## Crystals of space group P-4m2: mean nearest-neighbour distance, Poisson's ratio, bulk modulus and transverse speed of sound

This entry covers 11 crystals of space group P-4m2. Their mean nearest-neighbour distance, Poisson's ratio, bulk modulus and transverse speed of sound were calculated with PET-OMat-S, using UPET.

```
crystal	mean nearest-neighbour distance (Å)	Poisson's ratio	bulk modulus (GPa)	transverse speed of sound (km/s)
NbSiC2	1.968	0.390	184	3.01
Pt2WMo5	2.570	0.362	252	2.35
AlAgTe2	2.709	0.336	43	1.75
SrPdPt	2.938	0.320	95	1.92
HgCdTe2	2.875	0.320	33	1.45
MnFeNi3Pd3	2.584	0.310	161	2.70
La2O3	2.421	0.286	91	2.82
SiGe2Pb	2.545	0.282	48	2.06
Ba2Mg4Pb3Sb	3.112	0.274	33	1.72
Si7C	2.226	0.234	101	5.14
HfSnS4	2.512	0.234	40	2.28
```

The mean nearest-neighbour distance is largest for Ba2Mg4Pb3Sb, with 3.112 Å. It is smallest for NbSiC2, with 1.968 Å. The mean nearest-neighbour distance tends to fall as the transverse speed of sound rises. Some crystals do not follow this. MnFeNi3Pd3 has a higher transverse speed of sound than SiGe2Pb, at 2.70 km/s against 2.06 km/s. Yet its mean nearest-neighbour distance is larger, at 2.584 Å against 2.545 Å.